Comparing minimum direct gaps among crystals with the wurtzite structure

The table summarizes PW91 results from FLEUR for the minimum direct gaps of 8 crystals with the wurtzite structure. We used crystal structures relaxed earlier with PBEsol. The mean atomic mass in the table requires no calculation, since it follows from the formula.

| crystal | minimum direct gap (eV) | mean atomic mass (u) |
|---|---|---|
| ZnTe | 1.34 | 96 |
| CdSe | 0.62 | 96 |
| SnC | 0.97 | 65 |
| SiGe | 0.44 | 50 |
| GaN | 1.95 | 42 |
| LiCl | 6.06 | 21 |
| AlN | 4.21 | 20 |
| BN | 8.33 | 12 |

The minimum direct gap spans from 0.44 eV for SiGe up to 8.33 eV for BN. In this set the mean atomic mass and the minimum direct gap pull in opposite directions: where the mean atomic mass is higher, the minimum direct gap is mostly smaller.

Not every crystal follows this pattern. Compare ZnTe and SiGe, whose mean atomic mass values are 96 u and 50 u, respectively. Although the mean atomic mass of ZnTe is higher, its minimum direct gap (1.34 eV) is larger than that of SiGe (0.44 eV). The 3 crystals that contain nitrogen have a mean minimum direct gap of 4.83 eV, compared with 1.89 eV for the rest. When a single element is replaced by the next heavier member of its group, the minimum direct gap decreases each time (BN 8.33 eV, AlN 4.21 eV, GaN 1.95 eV).